## Table: surface energy and mean nearest-neighbour distance, films that contain magnesium

Table of surface energy and mean nearest-neighbour distance, calculated with rigid-ion Morse in LAMMPS 22 Jul 2025, covering 15 films that contain magnesium.

```
crystal         crystal structure    film  surface energy (J/m²)  mean nearest-neighbour distance (Å)
Mg3ZnO4(11-20)               P3m1   8.0 Å                   1.25                               1.9490
Mg3Zn2O5(100)                C2/m  13.1 Å                   2.77                               2.0099
Mg5ZnO6(10-10)               P31m   5.0 Å                   1.28                               1.9458
MgO(11-20)               wurtzite   8.3 Å                   1.28                               1.9574
MgGeO3(100)                  Pnma   7.7 Å                   1.89                               1.8581
MgSiO3(100)                  C2/m  20.7 Å                   1.23                               1.7564
MgZn5O6(10-10)               P31m   4.9 Å                   1.28                               1.9258
MgSn2O5(001)                 Cmcm  15.3 Å                   2.00                               1.9718
Mg2ZnO3(010)                 Immm   4.3 Å                   1.06                               2.0981
MgZn3O4(11-20)                R3m   8.1 Å                   1.28                               1.9271
MgSnO3(11-20)                 R-3  10.7 Å                   1.93                               1.9925
Mg2SnO4(010)                 Pbam   9.8 Å                   1.22                               1.9702
Mg4ZnO5(001)                 Immm  22.4 Å                   2.04                               2.0871
MgZnO2(11-20)                P3m1   6.5 Å                   1.27                               1.9342
SrMgO2(001)                  Pnma   5.4 Å                   1.07                               2.0625
```

Range of mean nearest-neighbour distance: from 1.7564 Å for MgSiO3(100) up to 2.0981 Å for Mg2ZnO3(010). Sorting by mean nearest-neighbour distance does not put the surface energy in any recognisable order.